### Computed values of maximum shift of a host atom, outward shift of the neighbours and defect formation energy for aluminium vacancies

The following table gives calculated values for the maximum shift of a host atom, outward shift of the neighbours and defect formation energy of 7 aluminium vacancies. All values come from PBE calculations performed in the unnamed plane-wave code.

| crystal | crystal structure | defect | max. shift of a host atom (Å) | mean outward shift of neighbours (Å) | defect formation energy (eV) |
|---|---|---|---|---|---|
| AlNi | R-3m | Al vacancy, cell of 31 atoms | 0.07 | -0.030 | 1.09 |
| Al3GaIn2P6 | Cm | Al vacancy (site 2 of 2), cell of 35 atoms | 0.30 | -0.022 | 4.85 |
| Al2Cu | antifluorite | Al vacancy, cell of 47 atoms | 0.03 | -0.007 | 1.77 |
| Al2O3 | Pbcn | Al vacancy, cell of 39 atoms | 0.23 | 0.173 | 3.87 |
| Al4Bi2O9 | Pbam | Al vacancy (6-fold site), cell of 29 atoms | 0.67 | 0.306 | 11.40 |
| Al2GaInO6 | Cm | Al vacancy (6-fold site), cell of 29 atoms | 0.52 | 0.313 | 11.65 |
| AlGaPN | Pmm2 | Al vacancy, cell of 31 atoms | 0.64 | 0.348 | 3.75 |

A higher defect formation energy is usually accompanied by a larger maximum shift of a host atom in this table. Not every pair follows the trend. The Al vacancy in Al3GaIn2P6, whose defect formation energy is higher than that of the Al vacancy in AlGaPN (4.85 eV versus 3.75 eV), has a maximum shift of a host atom of 0.30 Å, which is smaller than the 0.64 Å found for the Al vacancy in AlGaPN.

Only neutral defects are treated, and the energies assume that atoms are exchanged with the pure elements.